**The density of states near the Fermi level and Fermi velocity of crystals that contain gold compared**

For this exercise we take 7 crystals that contain gold and tabulate their density of states near the Fermi level and Fermi velocity, values that were calculated with rSCAN using VASP. The crystal structures used here had been relaxed beforehand with another method, PBE.

| crystal | DOS within 0.2 eV of the Fermi level (states/eV per atom) | mean Fermi velocity (×10⁵ m/s) |
|---|---|---|
| NbAu (P4/mmm) | 0.9 | 5.37 |
| InAuSb2 (R3m) | 0.6 | 6.05 |
| Mn2NiAu (P4/mmm) | 0.5 | 5.69 |
| In2Au (R3m) | 0.4 | 11.12 |
| MnAlAu2 (Heusler) | 0.4 | 9.18 |
| AuPdSn2 (P-3m1) | 0.4 | 9.67 |
| CuAuPtSn (F-43m) | 0.3 | 10.03 |

Broadly speaking, the crystals with a higher Fermi velocity are those with a lower density of states near the Fermi level, though the link is a tendency rather than a rule. InAuSb2 and Mn2NiAu go against this tendency. InAuSb2 has the higher Fermi velocity (6.05 ×10⁵ m/s against 5.69 ×10⁵ m/s), yet its density of states near the Fermi level is higher: 0.6 states/eV per atom against 0.5 states/eV per atom.